The mean nearest-neighbour distance, density and Fermi velocity of crystals that contain sulfur compared

The table below lists the mean nearest-neighbour distance, density and Fermi velocity of 6 crystals that contain sulfur, all calculated with revPBE in SIESTA 5.4.2.

| crystal | mean nearest-neighbour distance (Å) | density (g/cm³) | mean Fermi velocity (×10⁵ m/s) |
|---|---|---|---|
| HgS (rock salt) | 2.778 | 9.01 | 4.72 |
| NiS (rock salt) | 2.376 | 5.62 | 6.36 |
| SrCuSO (Pmmm) | 2.382 | 4.32 | 4.73 |
| SrCoSO (Pmmm) | 2.280 | 4.28 | 2.94 |
| SrNiSO (Pmmm) | 2.287 | 4.26 | 2.83 |
| NbSF2 (P4/mmm) | 2.137 | 3.37 | 4.66 |

If we order the crystals by density, the Fermi velocity mostly increases along the list, so a higher density tends to come with a higher Fermi velocity. A case that runs against it is HgS, whose density of 9.01 g/cm³ exceeds the 5.62 g/cm³ of NiS, while its Fermi velocity of 4.72 ×10⁵ m/s is lower than the value for NiS, 6.36 ×10⁵ m/s. Compare SrCuSO and SrNiSO. Their density is almost equal (4.32 g/cm³ and 4.26 g/cm³), while the Fermi velocity is 4.73 ×10⁵ m/s for the first and 2.83 ×10⁵ m/s for the second. The Fermi velocity is highest for NiS, at 6.36 ×10⁵ m/s, and lowest for SrNiSO, at 2.83 ×10⁵ m/s. For the 3 crystals that contain oxygen, the Fermi velocity averages 3.50 ×10⁵ m/s, whereas the remaining crystals have a mean of 5.25 ×10⁵ m/s.